For 11 crystals with the cubic perovskite structure, the table gives the density, lattice parameter a and electronic permittivity as calculated with LDA in Quantum ESPRESSO.

| crystal | density (g/cm³) | a (Å) | electronic relative permittivity |
|---|---|---|---|
| HfPbO3 | 10.57 | 4.08 | 6.7 |
| CsTaO3 | 8.96 | 4.06 | 6.4 |
| RbTaO3 | 8.19 | 3.99 | 5.7 |
| SrHfO3 | 7.74 | 4.07 | 4.4 |
| BaSnO3 | 7.37 | 4.09 | 4.8 |
| KTaO3 | 7.20 | 3.95 | 5.5 |
| BaZrO3 | 6.41 | 4.15 | 4.9 |
| BaTiO3 | 6.35 | 3.94 | 6.8 |
| SrZrO3 | 5.48 | 4.10 | 4.6 |
| SrTiO3 | 5.33 | 3.85 | 6.3 |
| CsSrH3 | 3.53 | 4.72 | 3.6 |

BaTiO3 has the highest electronic permittivity in the table, 6.8, and CsSrH3 the lowest electronic permittivity, 3.6. A higher electronic permittivity tends to go with a smaller lattice parameter a. Compare HfPbO3 and KTaO3: the electronic permittivity of HfPbO3 is higher (6.7 against 5.5), but its lattice parameter a is larger (4.08 Å against 3.95 Å). Mean electronic permittivity: 4.7 for the 4 crystals that contain strontium, 5.8 for the others.